Calculated electron mean free path at 300 K, density and mean nearest-neighbour distance across crystals that contain molybdenum

We run the unnamed code with r2SCAN on 8 crystals that contain molybdenum and report their calculated electron mean free path at 300 K, density and mean nearest-neighbour distance in the table.

| crystal | structure | electron mean free path at 300 K (nm) | density (g/cm³) | mean nearest-neighbour distance (Å) |
|---|---|---|---|---|
| TiMoSi | Fmmm | 2.71 | 6.44 | 2.54 |
| MoH2 | fluorite | 2.84 | 7.67 | 1.90 |
| TaCo2Mo | Cmmm | 4.70 | 12.38 | 2.64 |
| Ta3MoN4 | P-6m2 | 5.30 | 13.61 | 2.21 |
| Nb4MoCN4 | P3m1 | 5.33 | 8.22 | 2.20 |
| W7Mo | Pm-3 | 12.69 | 17.83 | 2.60 |
| VMo3 | Fm-3m | 16.03 | 9.38 | 2.69 |
| W3Mo | Cmcm | 16.61 | 16.97 | 2.74 |

The table places W3Mo at the top in electron mean free path at 300 K, with 16.61 nm, and TiMoSi at the bottom, with 2.71 nm. Crystals with a longer electron mean free path at 300 K mostly have a higher density as well. One exception involves Nb4MoCN4 and TaCo2Mo. The electron mean free path at 300 K of Nb4MoCN4 is longer (5.33 nm against 4.70 nm), but its density is lower (8.22 g/cm³ against 12.38 g/cm³). A similar exception appears for VMo3 and Ta3MoN4: the electron mean free path at 300 K of VMo3 is longer than that of Ta3MoN4 (16.03 nm against 5.30 nm), but the density of VMo3 is lower (9.38 g/cm³ against 13.61 g/cm³).